Density, volume per atom and band gap of crystals of three elements

The density, volume per atom and band gap of 12 crystals of three elements were calculated with HSE06, using VASP 6.6.1, and are given in the table. The mean atomic mass is fixed by the formula and is not a result of the runs.

| crystal | structure | mean atomic mass (u) | density (g/cm³) | volume per atom (Å³) | band gap (eV) |
|---|---|---|---|---|---|
| Be4SO3 | Imma | 14.51 | 2.7 | 8.9 | 5.53 |
| CoSnO3 | R-3 | 45.13 | 6.6 | 11.4 | 2.76 |
| CaPbF4 | P4/mmm | 53.88 | 5.7 | 15.6 | 5.83 |
| ZnSnO3 | Amm2 | 46.42 | 4.6 | 16.8 | 2.18 |
| Nb6AlSn | Pm-3 | 87.89 | 8.2 | 17.7 | 0.00 |
| AlAgS2 | P-4m2 | 49.74 | 3.9 | 21.3 | 2.72 |
| SnSiO4 | P6_3mc | 35.13 | 2.6 | 22.1 | 5.02 |
| Ga2GeS | I-42d | 61.03 | 4.5 | 22.3 | 1.49 |
| MgZn3Se4 | P-4m2 | 67.04 | 4.7 | 23.9 | 2.60 |
| MgHgS2 | R-3m | 72.25 | 4.9 | 24.3 | 2.61 |
| In3AsP2 | I-4m2 | 80.22 | 5.0 | 26.6 | 1.02 |
| LaLuSe3 | Pnma | 110.16 | 6.6 | 27.6 | 2.77 |

Of all entries, LaLuSe3 has the largest volume per atom, 27.6 Å³, and Be4SO3 the smallest volume per atom, 8.9 Å³. On the whole, mean atomic mass follows volume per atom: the larger the volume per atom, the higher the mean atomic mass, with exceptions. One exception: the volume per atom of SnSiO4 is larger than that of CaPbF4, 22.1 Å³ against 15.6 Å³, yet its mean atomic mass, 35.13 u, is lower than 53.88 u. Crystals that contain oxygen (4 of them) average 14.8 Å³ in volume per atom. The others average 22.4 Å³.